**Table of mean nearest-neighbour distance, density and formation energy for crystals that contain nickel**

Here you find 10 crystals that contain nickel. For each of them, the mean nearest-neighbour distance, density and formation energy were calculated with r2SCAN in the unnamed plane-wave code, and the table shows the results.

| crystal | mean nearest-neighbour distance (Å) | density (g/cm³) | formation energy (eV/atom) |
|---|---|---|---|
| TiNiSi4 (R-3m) | 2.35 | 4.15 | -0.3451 |
| Ti6AlNi (Pm-3) | 2.51 | 4.93 | -0.2020 |
| Mn6AlNi (Pm-3) | 2.48 | 5.96 | 0.0658 |
| Al8Fe4Co3Ni (Pm-3m) | 2.44 | 6.15 | -0.3684 |
| NiWS4 (P2/c) | 2.30 | 6.18 | -0.4180 |
| Ti4CoNi2IrSi4 (Pm) | 2.40 | 6.98 | -0.8795 |
| NiPdSn4 (P4/mmm) | 2.73 | 8.28 | -0.2290 |
| CoNi2RuGe4 (Pm) | 2.36 | 8.67 | -0.2167 |
| NiAu7 (Fm-3m) | 2.87 | 17.85 | 0.0713 |
| NiIr3 (P4/mmm) | 2.61 | 19.81 | 0.0289 |

The mean nearest-neighbour distance and the formation energy tend to move together in this table, although not every pair of crystals follows the pattern. NiPdSn4 and Mn6AlNi go against this tendency. The mean nearest-neighbour distance is 2.73 Å for NiPdSn4 and 2.48 Å for Mn6AlNi, so it is larger for NiPdSn4, but the formation energy of NiPdSn4 is lower: -0.2290 eV/atom compared with 0.0658 eV/atom. Whether all of these crystals can be made is not something these calculations can show. Some exist only as computed structures.